Calculated defect formation energy and density of states near the Fermi level of point defects in crystals that contain platinum

The table below lists the defect formation energy and density of states near the Fermi level of 9 point defects in crystals that contain platinum, calculated at the LDA level with VASP.

```
crystal      crystal structure                                                      defect  defect formation energy (eV)  DOS within 0.4 eV of the Fermi level (states/eV per atom)
Mg2PtSi               P6_3/mmc                         Pt-on-Si antisite, cell of 32 atoms                           0.0                                                      0.207
Al5Ni2Cu2Pt               P3m1  Al vacancy (next to 6 Al, 1 Cu and 4 Ni), cell of 29 atoms                           2.7                                                      0.394
PtBi                 NiAs type                                Pt vacancy, cell of 31 atoms                           0.7                                                      0.464
BaPtP                    P2_13                                Ba vacancy, cell of 23 atoms                           3.1                                                      0.383
Fe3CoNiPt                 P3m1                                Ni vacancy, cell of 35 atoms                           1.3                                                      1.114
LuPtBi            half-Heusler                                Lu vacancy, cell of 23 atoms                           3.9                                                      0.337
PtIr                      R-3m                                Pt vacancy, cell of 31 atoms                           1.1                                                      1.243
HgPt2Se3                 P-3m1                                Hg vacancy, cell of 35 atoms                           1.1                                                      0.199
Pt2SiGe                 Pmc2_1  Pt vacancy (next to 4 Ge, 4 Pt and 2 Si), cell of 31 atoms                           1.3                                                      0.261
```

At the top of the range for defect formation energy is the Lu vacancy in LuPtBi, with 3.9 eV. At the bottom is the Pt-on-Si antisite in Mg2PtSi, with 0.0 eV. The density of states near the Fermi level and the defect formation energy do not appear to be related in any consistent way here.